Calculations with r2SCAN in the unnamed plane-wave code gave the mean nearest-neighbour distance and minimum optical phonon frequency of 15 crystals of space group R3m, which are listed in the table.

| crystal | mean nearest-neighbour distance (Å) | min. optical phonon at Γ (cm⁻¹) |
|---|---|---|
| AlGaCO | 1.92 | 152.8 |
| HfSiC2 | 1.97 | 140.6 |
| Ge2SnN4 | 1.98 | 128.5 |
| MgZnO2 | 1.97 | 120.9 |
| ZrVWC2 | 2.13 | 116.2 |
| GaB4AsP4 | 2.01 | 87.9 |
| Si7Ge | 2.36 | 82.6 |
| SnPbO3 | 2.11 | 69.2 |
| Ga4SbAsP2 | 2.41 | 43.8 |
| Al2In3As5 | 2.53 | 35.4 |
| AlIn4As5 | 2.58 | 33.8 |
| Zn4CdSe2S3 | 2.37 | 33.7 |
| ZnHgTeSe | 2.55 | 28.8 |
| AlIn4Sb3As2 | 2.68 | 27.5 |
| MgCd4Te3Se2 | 2.71 | 22.2 |

Crystals with a higher minimum optical phonon frequency mostly had a smaller mean nearest-neighbour distance. An exception appeared between Al2In3As5 and Zn4CdSe2S3. The minimum optical phonon frequency was 35.4 cm⁻¹ for Al2In3As5 and 33.7 cm⁻¹ for Zn4CdSe2S3, but the mean nearest-neighbour distance was 2.53 Å and 2.37 Å, so the mean nearest-neighbour distance of Al2In3As5 was larger. Across the table, the mean nearest-neighbour distance ranged from 1.92 Å for AlGaCO to 2.71 Å for MgCd4Te3Se2. The calculations gave no information on whether each crystal can actually be made. Some of them exist only on paper.